This table holds the calculated formation energies of 14 crystals of three elements. The calculations were done in VASP at the PBE level. Unlike the other columns, the mean atomic mass is simply worked out from the formula.

| crystal | structure | mean atomic mass (u) | formation energy (eV/atom) |
|---|---|---|---|
| YSc7N8 | C2/m | 32.2 | -1.87 |
| La4BiSb | Cmcm | 147.7 | -0.83 |
| SmNiSi3 | Cmmm | 58.7 | -0.68 |
| Al2GaP3 | Cmc2_1 | 36.1 | -0.55 |
| NdAl4Ni | Cmcm | 51.8 | -0.55 |
| NaAuSe | Cmme | 99.6 | -0.53 |
| AgGaS2 | R3m | 60.4 | -0.33 |
| HgCdTe2 | F-43m | 142.1 | -0.31 |
| GaInTe3 | R3c | 113.5 | -0.16 |
| FeCoSb4 | Fdd2 | 100.3 | -0.10 |
| HgZnTe2 | P4/mmm | 130.3 | -0.07 |
| V2Co3Rh | P6_3/mmc | 63.6 | -0.05 |
| In4CuAg | I422 | 105.1 | 0.00 |
| TiAl4Cu | P4/nmm | 36.6 | 0.04 |

For these crystals, the formation energy and the mean atomic mass appear to be unrelated. TiAl4Cu has the highest formation energy of all entries (0.04 eV/atom), while YSc7N8 has the lowest (-1.87 eV/atom).